## Computed band gaps for crystals of space group P-6m2

For 10 crystals of space group P-6m2, we calculated the band gaps with LAK, using VASP 6.6.1, and the results are collected in the table below. Before these calculations, the structures had been relaxed with rev-vdW-DF2. The column for mean atomic mass is derived from each formula and does not depend on the calculations.

```
crystal  band gap (eV)  mean atomic mass (u)
ReMoS4           0.000                 68.40
ReWSe4           0.000                114.32
MoSnSe4          0.000                 88.42
MoSnTe4          0.000                120.84
MoSnS4           0.264                 57.15
ZnPbSe2          0.330                107.63
BP               0.854                 20.89
W3MoTe8          0.855                139.02
W3MoSe8          1.095                106.60
ZnSnSe2          1.347                 85.51
```

The mean atomic mass of ZnPbSe2 (107.63 u) is close to that of W3MoSe8 (106.60 u), whereas their band gap is clearly different (0.330 eV and 1.095 eV). The band gap does not follow the mean atomic mass in any evident way across this set.